# Survey of density and maximum zone-centre phonon frequency without LO shift across crystals of space group Fm-3m

This table reports calculated density and maximum zone-centre phonon frequency without LO shift for 10 crystals of space group Fm-3m. All values come from r2SCAN calculations performed in the unnamed plane-wave code.

```
crystal,density (g/cm³),"max. phonon at Γ, no LO shift (cm⁻¹)"
Sr6TiO8,4.6,548.88
Sr2MgBiO6,6.2,718.75
Ba2ZrTiO6,6.2,779.72
Ba2LaTaO6,7.0,824.92
Ba2HfTiSe6,6.0,271.35
Ba2HfTiO6,7.3,786.41
Ba2TaGaO6,7.9,789.47
K2SiF6,2.8,733.22
Ba2ScTaO6,7.1,812.48
Ba2HfTiS6,4.9,452.83
```

Crystals with a higher maximum zone-centre phonon frequency without LO shift tend to have a higher density as well, although the trend is not without exceptions. An exception is K2SiF6. Its maximum zone-centre phonon frequency without LO shift (733.22 cm⁻¹) is higher than that of Ba2HfTiSe6 (271.35 cm⁻¹), yet its density, 2.8 g/cm³, is lower than the 6.0 g/cm³ of Ba2HfTiSe6.